Using VASP, I obtained the band gaps of 9 crystals that contain germanium at the HSE12s level. These calculated values are listed in the table. I took the crystal structures from earlier relaxations performed with r2SCAN. The mean atomic mass is given for reference and comes from the chemical formula, not from any calculation. The calculations do not indicate which of these crystals can be synthesized, and some of them are purely hypothetical.

```
crystal	structure	mean atomic mass (u)	band gap (eV)
ZnCu2GeTe4	I-4	97	0.612
ZnCu2GeTe4	I-42m	97	0.442
TaGe	zinc blende	127	0.000
Hg2GeSnAs4	I-4	112	0.000
Hg2GeSnP4	I-4	90	0.668
ZnCu2GeTe4	Aem2	97	0.000
Si2Ge	I4_1/amd	43	1.027
Si5Ge7	Pm	54	0.930
TaSiGe2	P-4m2	89	0.000
```

With mean atomic masses of 90 u and 89 u, Hg2GeSnP4 and TaSiGe2 are almost alike in this respect. Their band gaps, however, are distinctly different: 0.668 eV and 0.000 eV. I observe a general tendency for the band gap to be smaller in crystals whose mean atomic mass is higher, with some exceptions. An exception is ZnCu2GeTe4 (I-4): its mean atomic mass of 97 u is higher than that of TaSiGe2 (89 u), but its band gap is larger, 0.612 eV compared with 0.000 eV. Splitting the table, the 3 crystals that contain silicon average 0.652 eV in band gap, while the others average 0.287 eV.